LDA calculations performed in Quantum ESPRESSO provide the density of states near the Fermi level, degree of spin polarisation near the Fermi level and net spin moment per atom of the 11 crystals of space group R-3m collected here. Prior to these calculations, all structures were relaxed with PBEsol. The mean atomic mass is not a result of the calculations but follows directly from the chemical formula.

```
crystal   DOS within 0.2 eV of the Fermi level (states/eV per atom)  degree of spin polarisation (%)  net moment per atom (μB)  mean atomic mass (u)
Al3Co                                                         0.544                            15.77                       0.1                    35
Fe6Si                                                         0.896                            42.49                       1.7                    52
AlCo                                                          0.971                            12.40                       0.2                    43
CoCu                                                          1.018                            65.90                       0.8                    61
CoNi                                                          1.078                            71.19                       1.1                    59
CoNi2Pt                                                       1.216                            71.10                       0.8                    93
Co2Ni2Pd                                                      1.232                            72.52                       1.0                    68
CoIr                                                          1.382                             6.46                       0.7                   126
Fe2CoNi                                                       1.405                            30.01                       1.7                    57
NiPt                                                          1.544                            62.73                       0.5                   127
Ni3Pd                                                         1.662                            76.81                       0.6                    71
```

The highest density of states near the Fermi level in the table belongs to Ni3Pd (1.662 states/eV per atom), the lowest density of states near the Fermi level to Al3Co (0.544 states/eV per atom). A higher density of states near the Fermi level is, for most entries, accompanied by a higher mean atomic mass. The trend does not hold for Fe2CoNi and CoNi2Pt. Although the density of states near the Fermi level of Fe2CoNi, 1.405 states/eV per atom, is higher than that of CoNi2Pt, 1.216 states/eV per atom, the mean atomic mass of Fe2CoNi (57 u) is lower than that of CoNi2Pt (93 u). The 6 crystals that contain nickel have a mean density of states near the Fermi level of 1.356 states/eV per atom, compared with 0.962 states/eV per atom for the others.